Listed here are bulk modulus, density and formation energy for 17 crystals that contain boron. They were obtained from calculations with SevenNet at the SevenNet-l3i5 level. The mean atomic mass is not a calculated quantity. It follows directly from the chemical formula.

| crystal | structure | bulk modulus (GPa) | mean atomic mass (u) | density (g/cm³) | formation energy (eV/atom) |
|---|---|---|---|---|---|
| RuWMoB2 | Cmmm | 341 | 80 | 11.84 | -0.31 |
| CrFeCoMo3B4 | Pm | 296 | 50 | 8.17 | -0.41 |
| CoNiB | Fmmm | 245 | 43 | 8.13 | -0.26 |
| FeCo3B2 | Fmm2 | 240 | 42 | 8.04 | -0.32 |
| Cr2FeCoMo2B4 | P2/m | 278 | 45 | 7.79 | -0.41 |
| YCoNi3B | C222 | 159 | 56 | 7.48 | -0.44 |
| La4B2N2O3 | Cm | 126 | 59 | 6.77 | -2.12 |
| Zr6B5C | C2/m | 184 | 51 | 5.87 | -0.47 |
| LuTiB2O6 | R-3 | 160 | 34 | 5.41 | -2.87 |
| B2SbN3 | Cmc2_1 | 70 | 31 | 5.18 | -0.37 |
| YCr2B6 | Immm | 225 | 29 | 5.17 | -0.59 |
| AlGa2BAs2N2 | Pm | 74 | 44 | 4.90 | -0.19 |
| LaB6 | Pm-3m | 177 | 29 | 4.72 | -0.57 |
| RbKIn2B2P4H2O18 | P1 | 53 | 26 | 3.41 | -2.11 |
| B3AsO6 | C2 | 52 | 20 | 2.98 | -2.09 |
| Na4InBH8Cl2O8 | P-4m2 | 33 | 18 | 2.41 | -1.46 |
| RbB3C5 | Amm2 | 85 | 20 | 2.21 | 0.08 |

There is a tendency for the density to be higher in crystals whose bulk modulus is higher, with some exceptions. The tendency does not hold for YCr2B6 compared with YCoNi3B. With a higher bulk modulus (225 GPa, against 159 GPa for YCoNi3B), YCr2B6 has a lower density, 5.17 g/cm³ against 7.48 g/cm³.